**Table of Fermi velocity, maximum atomic spin moment and degree of spin polarisation near the Fermi level for crystals that contain gallium**

For 9 crystals that contain gallium I calculated the Fermi velocity, maximum atomic spin moment and degree of spin polarisation near the Fermi level with WC in FLEUR. The results are in the table that follows. All structures used here had already been relaxed with PBEsol. The mean atomic mass in the table is not a calculated result. It follows directly from the chemical formula.

```
crystal    structure  mean atomic mass (u)  mean Fermi velocity (×10⁵ m/s)  max. spin moment of an atom (μB)  degree of spin polarisation (%)
MnGaNiRh        Pmmm                    72                            4.29                               3.5                              4.5
GaCoCu2         P4mm                    64                            3.81                               0.3                             11.5
MnGaPt2      Heusler                   129                            6.03                               3.6                             18.4
Mn3Ga          Fm-3m                    59                            1.54                               1.1                             27.2
Mn2GaRh       P4/mmm                    71                            2.96                               3.3                             29.5
MnGaNi2      Heusler                    61                            4.14                               3.2                             31.0
GaFe3          Fm-3m                    59                            2.51                               2.4                             35.8
GaNi3     Cu3Au type                    61                            2.40                               0.3                             41.2
Ga2FeCo       P4/mmm                    64                            2.70                               0.4                             48.7
```

No crystal in the table exceeds MnGaPt2 in Fermi velocity (6.03 ×10⁵ m/s), and none falls below Mn3Ga (1.54 ×10⁵ m/s). The data show a positive link between mean atomic mass and Fermi velocity, although some crystals may not follow it. One exception is Mn2GaRh: its mean atomic mass is higher than that of MnGaNi2 (71 u against 61 u), yet its Fermi velocity is lower (2.96 ×10⁵ m/s against 4.14 ×10⁵ m/s).